**Results for crystals that contain carbon: formation energies**

I computed the formation energies for 12 crystals that contain carbon with PBEsol, using VASP, and collect the results in the following table. Unlike the other columns, the mean atomic mass comes from the formula and not from any calculation.

```
crystal         structure  formation energy (eV/atom)  mean atomic mass (u)
GeC               WC type                       1.514                 42.32
AlInC        half-Heusler                       1.154                 51.27
SnC              wurtzite                       0.748                 65.36
Si3Ge3Sn2C2           R3m                       0.472                 56.36
Zn2Co6SeC          P4/mmm                       0.441                 57.53
Si5Ge5PbC              Cm                       0.172                 60.23
TaAlC2               P3m1                       0.046                 57.99
Ta5CrSi3C3             Cm                      −0.341                 89.75
ZrTa5C6             P-3m1                      −0.729                 89.00
TaNbCN               R-3m                      −0.944                 74.97
TiTaCN                 Cm                      −1.225                 63.71
ZrHfCN              I-4m2                      −1.536                 73.93
```

In most cases, the crystal with the higher mean atomic mass has the lower formation energy. The tendency does not hold for SnC and TaAlC2: although the mean atomic mass of SnC (65.36 u) is higher than that of TaAlC2 (57.99 u), the formation energy of SnC (0.748 eV/atom) is higher than that of TaAlC2 (0.046 eV/atom). I find the highest formation energy for GeC (1.514 eV/atom) and the lowest for ZrHfCN (−1.536 eV/atom). The mean formation energy is −1.235 eV/atom among the 3 crystals that contain nitrogen and 0.386 eV/atom among the others.